# Crystals of space group P-43m: formation energy, mean nearest-neighbour distance and band gap

Listed below are the formation energy, mean nearest-neighbour distance and band gap of 10 crystals of space group P-43m. All values were calculated with optB88-vdW using CP2K.

```
crystal    formation energy (eV/atom)  mean nearest-neighbour distance (Å)  band gap (eV)
Zn4TeS3                        -0.827                               2.4237          1.104
Na2Cd3Se4                      -0.735                               2.7568          0.798
Na2Cd3Te4                      -0.571                               2.9554          0.765
Pt4Si3Ge5                      -0.236                               2.5930          0.000
Si7Ge                           0.013                               2.3762          0.587
SiGe4Sn3                        0.077                               2.5742          0.000
Si7C                            0.173                               2.1421          0.000
Si4GeC3                         0.192                               2.0095          0.000
Si4Ge3C                         0.222                               2.1741          0.000
SiSn3C4                         0.659                               2.0391          1.847
```

The largest mean nearest-neighbour distance in the table is found for Na2Cd3Te4 (2.9554 Å), the smallest for Si4GeC3 (2.0095 Å). The mean nearest-neighbour distance mostly decreases as the formation energy increases. Na2Cd3Te4 does not follow this tendency. Compared with Zn4TeS3, it has the higher formation energy (-0.571 eV/atom against -0.827 eV/atom), but the larger mean nearest-neighbour distance (2.9554 Å against 2.4237 Å).